## A table of band gap and density for crystals that contain boron

The table below lists the band gap and density of 7 crystals that contain boron, and every value in it was calculated with SCAN in GPAW.

| crystal | band gap (eV) | density (g/cm³) |
|---|---|---|
| GaBN2 (P3m1) | 3.589 | 5.117 |
| InBN2 (P3m1) | 1.162 | 6.119 |
| AlGa2BP4 (P-42m) | 1.349 | 3.467 |
| B2TeC (I-42d) | 0.447 | 5.887 |
| TaGe2B (P3m1) | 0.000 | 8.359 |
| BP (wurtzite) | 1.251 | 2.991 |
| AlBN2 (P3m1) | 4.854 | 3.330 |

Reading down the column, we find that the density is highest for TaGe2B, at 8.359 g/cm³, and lowest for BP, at 2.991 g/cm³. In most cases, the crystal with the larger band gap of a pair is also the one whose density is lower, so one property tends to fall as the other rises. An exception can be found in GaBN2 and BP. With 3.589 eV, GaBN2 has a larger band gap than BP with 1.251 eV, yet its density (5.117 g/cm³) is higher than the density of BP (2.991 g/cm³). The series AlBN2 3.330 g/cm³, GaBN2 5.117 g/cm³, InBN2 6.119 g/cm³ replaces one element by the next one down its group, and the density increases with each replacement.